We calculated the band gap and net spin moment per atom of 14 crystals that contain fluorine with PBEsol, using FLEUR, and collected the results in the table below. The crystal structures used here had been relaxed beforehand with PBE. The mean atomic mass column is derived from the formula alone and is not part of the computed results.

```
crystal,structure,band gap (eV),mean atomic mass (u),net moment per atom (μB)
CuClF,half-Heusler,0.0,39.3,0.00
KCoF3,cubic perovskite,0.0,31.0,0.00
CrF2,P4_2/mnm,0.0,30.0,0.00
DyBi2O4F,P4/mmm,0.0,82.9,0.63
VBiN2F2,Cmmm,0.0,54.3,0.18
ZnCo3F8,P2/m,0.3,32.8,0.75
FeSnF4,Cmmm,0.3,41.8,0.67
LiFeF4,Cmmm,0.7,23.1,0.83
Mn3ZnF8,P2/m,0.9,31.8,1.25
MnTlF3,cubic perovskite,1.1,63.3,1.00
RbMnF3,cubic perovskite,1.4,39.5,1.00
Rb2LiFeF6,P-3m1,1.5,34.8,0.50
CsMnF3,cubic perovskite,1.9,49.0,1.00
MnClF,half-Heusler,2.3,36.5,1.67
```

Broadly speaking, the crystals whose net spin moment per atom is larger are also the ones whose band gap is larger. The trend does not hold for LiFeF4 and Rb2LiFeF6. The net spin moment per atom is 0.83 μB for LiFeF4 and 0.50 μB for Rb2LiFeF6, while the band gap is 0.7 eV for LiFeF4, which is smaller than the 1.5 eV of Rb2LiFeF6. We see this again when comparing Mn3ZnF8 with RbMnF3. The net spin moment per atom is 1.25 μB for Mn3ZnF8 and 1.00 μB for RbMnF3, and the band gap is 0.9 eV and 1.4 eV respectively, so Mn3ZnF8 combines the larger net spin moment per atom with the smaller band gap of the two. As usual with PBEsol, the calculated band gaps tend to fall below the measured values.